This table gives minimum direct gap, electron affinity and surface energy for 9 films that contain zirconium, all values calculated with PBEsol in CP2K 2026.2.

```
crystal          crystal structure    film  minimum direct gap (eV)  electron affinity (eV)  surface energy (J/m²)
ZrGeO4(001)                 I4_1/a   7.9 Å                    3.703                     3.9                   1.11
BaSrZrTiO6(100)                I-4   5.7 Å                    3.655                     1.4                   1.01
ZrHfO4(010)                     Pc  15.1 Å                    3.576                     3.6                   1.92
BaSrZr2O6(100)               I-42m  11.6 Å                    3.557                     2.5                   1.23
ZrSiO4(101)                 I4_1/a  12.9 Å                    3.554                     2.4                   1.71
ZrTiO4(100)                  I-4m2   5.8 Å                    2.836                     4.0                   0.80
ZrSiN2F2(010)                 Fdd2   7.4 Å                    2.724                     3.4                   1.01
ZrNF(001)                   P2_1/c   7.9 Å                    1.722                     1.3                   2.12
ZrCu2WO6(11-20)                R-3   7.8 Å                    1.078                     4.7                   1.06
```

Here minimum direct gap gives no clear indication of electron affinity. ZrCu2WO6(11-20) has the smallest minimum direct gap (1.078 eV), and ZrGeO4(001) the largest (3.703 eV).